Computed band gap, density and mean nearest-neighbour distance of crystals of space group Cm that contain oxygen

Calculations with LDA in SIESTA 5.4.2 supply the band gap, density and mean nearest-neighbour distance of 11 crystals of space group Cm that contain oxygen, and the table collects the results. While the other values are calculated, the mean atomic mass simply follows from the chemical formula of each crystal.

| crystal | band gap (eV) | mean atomic mass (u) | density (g/cm³) | mean nearest-neighbour distance (Å) |
|---|---|---|---|---|
| Sc2TaNbO8 | 3.2 | 41.0 | 5.13 | 1.921 |
| ZrTiO4 | 3.2 | 33.8 | 4.32 | 1.902 |
| Mg3ZnO4 | 2.3 | 25.3 | 3.85 | 1.998 |
| Ti4Pb2ClO9F | 2.2 | 47.3 | 6.00 | 1.994 |
| Ta3NbO10 | 1.7 | 56.8 | 7.02 | 1.916 |
| Mg3CdO4 | 1.4 | 31.2 | 4.31 | 2.050 |
| MgZn6CdO8 | 1.0 | 41.1 | 5.70 | 1.961 |
| Mg3HgO4 | 0.7 | 42.2 | 5.45 | 1.987 |
| NbMoO4 | 0.0 | 42.1 | 6.22 | 2.019 |
| Mg3CuO4 | 0.0 | 25.1 | 3.86 | 2.005 |
| Mg2SnSe2O2 | 0.0 | 51.0 | 4.16 | 2.126 |

The table suggests that the band gap runs against the mean nearest-neighbour distance, so that a larger mean nearest-neighbour distance generally goes along with a smaller band gap. A counterexample is provided by Mg3ZnO4, whose mean nearest-neighbour distance of 1.998 Å is larger than the 1.961 Å of MgZn6CdO8, while its band gap (2.3 eV) is nevertheless larger than the 1.0 eV of MgZn6CdO8. The same reversal appears when Mg3CdO4 is compared with Mg3HgO4. The mean nearest-neighbour distance of Mg3CdO4, 2.050 Å, is larger than that of Mg3HgO4, 1.987 Å, whereas the band gap of Mg3CdO4 is larger, at 1.4 eV against 0.7 eV. Of all the crystals in the table, Mg2SnSe2O2 has the largest mean nearest-neighbour distance, at 2.126 Å, whereas ZrTiO4 has the smallest mean nearest-neighbour distance, at 1.902 Å.